**Calculated density and formation energy for a set of crystals that contain aluminium**

I calculated the density and formation energy of 12 crystals that contain aluminium with PBEsol in VASP. The results are in the table.

```
crystal      structure  density (g/cm³)  formation energy (eV/atom)
Al2SnPbO6        I-42m              7.5                     -2.1129
Zn4AlGaO7     P6_3/mmc              5.5                     -1.8700
ScAl3GaInN6         Cm              4.6                     -1.1109
AlGa4BN6          P3m1              5.4                     -0.7072
AlGa5PN5            Cm              5.3                     -0.5780
TaAlP2Cl2         P2/m              5.2                     -0.4169
Nb3Al5            Pmmm              5.4                     -0.3135
Al2InAsP4         P3m1              3.5                     -0.2005
AlIn4Sb5            Cm              5.4                     -0.0783
AlIn3Sb4           R3m              5.4                     -0.0691
AlCu2           P4/nmm              6.5                     -0.0595
AlIn2Sb2N         Imm2              5.8                     -0.0453
```

Across these crystals, the formation energy says little about the density. The density is highest for Al2SnPbO6 (7.5 g/cm³) and lowest for Al2InAsP4 (3.5 g/cm³).